Calculated formation energies of crystals that contain tungsten

For 9 crystals that contain tungsten, the table gives the formation energies. These are calculated values, obtained with PBEsol in VASP. The mean atomic mass is included for reference and follows from the formula, not from any calculation. Whether all of these crystals can actually be made is not something these calculations tell us. Some exist only on paper.

| crystal | structure | formation energy (eV/atom) | mean atomic mass (u) |
|---|---|---|---|
| Ti3W | Fm-3m | 0.0486 | 81.9 |
| WSiGe | Cmmm | -0.2092 | 94.9 |
| HfWGeSnO8 | Imm2 | -2.1791 | 56.8 |
| TiTaW2 | Pmmm | -0.0227 | 149.1 |
| TaWC2 | Imm2 | -0.2374 | 97.2 |
| W3Si5Ge | C2 | -0.2912 | 85.0 |
| SrW6O18 | P6/mmm | -2.3185 | 59.1 |
| ZnCdWMoO8 | P2 | -1.8845 | 48.8 |
| W2SiGeO8 | P3m1 | -1.7390 | 49.7 |

In this table, Ti3W has the highest formation energy, at 0.0486 eV/atom, and SrW6O18 the lowest, at -2.3185 eV/atom. The mean atomic mass and the formation energy tend to move in the same direction here, so crystals with a higher mean atomic mass generally have a higher formation energy. Compare TaWC2 and Ti3W. The mean atomic mass is higher for TaWC2 (97.2 u against 81.9 u), but the formation energy of TaWC2 is lower (-0.2374 eV/atom against 0.0486 eV/atom), contrary to the trend. Comparing SrW6O18 with ZnCdWMoO8 gives a further exception. The mean atomic mass is higher for SrW6O18 (59.1 u against 48.8 u), but the formation energy of SrW6O18 is lower (-2.3185 eV/atom against -1.8845 eV/atom). If we split the table, the 4 crystals that contain oxygen come to a mean formation energy of -2.0303 eV/atom, compared with -0.1424 eV/atom for the remaining ones.